This table covers 8 films that contain iodine. The columns give mean nearest-neighbour distance and surface energy, calculated with MACE-MPA-0 using MACE.

| crystal | crystal structure | film | mean nearest-neighbour distance (Å) | surface energy (J/m²) |
|---|---|---|---|---|
| Hg2AsI(11-20) | R3m | 9.0 Å | 2.63 | 0.04 |
| BiSI(010) | Pnma | 4.2 Å | 2.78 | 0.12 |
| RbAuI3(100) | C2/m | 17.6 Å | 2.89 | 0.09 |
| Cs6IClO2(11-20) | P-6m2 | 12.2 Å | 3.03 | 0.08 |
| Cs2SnI4Br2(110) | Imm2 | 13.7 Å | 3.05 | 0.03 |
| Cs2SnI6(111) | Fm-3m | 20.9 Å | 3.21 | 0.04 |
| Cs2TeI6(111) | Fm-3m | 13.4 Å | 3.24 | 0.04 |
| CsBaI3(010) | Pnma | 10.5 Å | 3.49 | 0.17 |

Knowing the mean nearest-neighbour distance of a crystal here says little about its surface energy. CsBaI3(010) has the largest mean nearest-neighbour distance in the table, at 3.49 Å. Hg2AsI(11-20) has the smallest, at 2.63 Å.